Calculated mean nearest-neighbour distance and density for crystals that contain iron

Let's start with the table. It has 12 crystals that contain iron, and the mean nearest-neighbour distance and density for each come from calculations with MACE-MPA-0 in MACE 0.3.16.

| crystal | structure | mean nearest-neighbour distance (Å) | density (g/cm³) |
|---|---|---|---|
| FeI3O9 | P6_3 | 1.8469 | 4.5 |
| AlFe3C | Pm-3m | 2.0280 | 6.5 |
| LaFe2P2 | I4/mmm | 2.3847 | 6.6 |
| La2InFeO6 | R-3 | 2.1117 | 6.8 |
| FeCuP | P-62m | 2.2809 | 7.1 |
| NbFe6Ge6 | P6/mmm | 2.5143 | 8.1 |
| FeGe | P2_13 | 2.3672 | 8.4 |
| Fe3Pd | R-3m | 2.5720 | 8.6 |
| Fe2CoPd | P4/mmm | 2.5223 | 8.9 |
| FeCoNiPd | Pmm2 | 2.5532 | 9.3 |
| Fe3Pt | P4/mmm | 2.5328 | 11.5 |
| FeNi2Pt | P-6m2 | 2.5233 | 12.0 |

Among these crystals, Fe3Pd has the largest mean nearest-neighbour distance, 2.5720 Å, while FeI3O9 has the smallest, 1.8469 Å. So density and mean nearest-neighbour distance tend to rise together, and a higher density generally means a larger mean nearest-neighbour distance. If you compare FeNi2Pt with Fe3Pd, it goes against the trend. FeNi2Pt has the higher density (12.0 g/cm³ against 8.6 g/cm³), and still its mean nearest-neighbour distance (2.5233 Å) is smaller than that of Fe3Pd (2.5720 Å). Going by the trend, FeCuP has the higher density, 7.1 g/cm³ against 6.6 g/cm³ for LaFe2P2, so one would expect the usual ordering in mean nearest-neighbour distance. It does not hold here either, since 2.2809 Å for FeCuP is smaller than 2.3847 Å for LaFe2P2.